## Table of distance to the site's neighbours and change in volume per atom for point defects in crystals that contain germanium

The following table gathers 10 point defects in crystals that contain germanium, together with their distance to the site's neighbours and change in volume per atom as calculated at the GFN1-xTB level in tblite.

\begin{tabular}{lrrrr}
\hline
crystal & crystal structure & defect & mean distance to neighbours (Å) & change in volume (\%) \\
\hline
Si3Ge5Sn2 & Imm2 & Bi-doped, cell of 30 atoms & 2.68 & 2.120 \\
Ge & P6\_3/mmc & 6.25\% Al, +2.4\% biaxial strain in the (0001) plane & 2.51 & 0.789 \\
GeSn & I-4m2 & 25\% As, +1.5\% biaxial strain in the (001) plane & 2.67 & 0.498 \\
Ge5Sn & I-4m2 & Sb-doped, cell of 30 atoms & 2.65 & 0.169 \\
GeC & rock salt & N-doped, cell of 32 atoms & 2.25 & -0.065 \\
Ge3Sn & P3m1 & As-doped, cell of 36 atoms & 2.62 & -0.074 \\
Ge5Sn3 & P3m1 & 5.56\% In & 2.68 & -0.476 \\
Si3Ge3Sn2 & P3m1 & 12.5\% In & 2.67 & -0.725 \\
SiGe2 & P3m1 & As-doped, +4.5\% biaxial strain in the (0001) plane, cell of 24 atoms & 2.57 & -0.951 \\
SiGeSn2 & Pmm2 & 12.5\% As & 2.60 & -6.015 \\
\hline
\end{tabular}

A plot of the distance to the site's neighbours against the change in volume per atom would show the points scattered without a clear trend.